## Computed lattice parameter c, maximum zone-centre phonon frequency without LO shift, formation energy and minimum optical phonon frequency, crystals of the WC type

SevenNet was used with SevenNet-l3i5 to calculate the lattice parameter c, maximum zone-centre phonon frequency without LO shift, formation energy and minimum optical phonon frequency of the 15 crystals of the WC type tabulated below.

| crystal | c (Å) | max. phonon at Γ, no LO shift (cm⁻¹) | formation energy (eV/atom) | min. optical phonon at Γ (cm⁻¹) |
|---|---|---|---|---|
| VN | 2.649 | 486 | -1.1950 | 457 |
| MoC | 2.832 | 506 | -0.1854 | 456 |
| NbN | 2.898 | 540 | -1.1080 | 434 |
| TaN | 2.901 | 503 | -1.1820 | 388 |
| MoP | 3.195 | 370 | -0.7053 | 332 |
| NbP | 3.378 | 373 | -1.0367 | 321 |
| MoN | 2.854 | 367 | -0.3445 | 312 |
| RuSi | 3.575 | 397 | -0.5708 | 268 |
| WN | 2.909 | 260 | -0.1244 | 217 |
| CoRh | 4.128 | 315 | 0.0847 | 138 |
| IrRu | 4.364 | 196 | -0.0304 | 132 |
| CoCu | 4.215 | 294 | 0.1246 | 125 |
| CoAg | 4.582 | 238 | 0.4656 | 91 |
| CuRu | 4.356 | 201 | 0.2994 | 83 |
| ZrHf | 5.117 | 102 | 0.0049 | 64 |

Across the set, formation energy ranges from -1.1950 eV/atom for VN to 0.4656 eV/atom for CoAg. In most cases, the entries with a higher minimum optical phonon frequency are those with a lower formation energy. One counter-example is MoC, whose minimum optical phonon frequency of 456 cm⁻¹ is higher than the 321 cm⁻¹ of NbP. Even so, its formation energy is higher, at -0.1854 eV/atom compared with -1.0367 eV/atom. The mean formation energy is 0.2250 eV/atom for the 3 crystals that contain cobalt and -0.5149 eV/atom for those that do not. Along VN -1.1950 eV/atom, NbN -1.1080 eV/atom, TaN -1.1820 eV/atom, where one element is swapped for its heavier group neighbour at each step, the formation energy does not follow a single direction. VN (457 cm⁻¹) and MoC (456 cm⁻¹) are almost matched in minimum optical phonon frequency, yet their formation energy differs noticeably, at -1.1950 eV/atom and -0.1854 eV/atom respectively.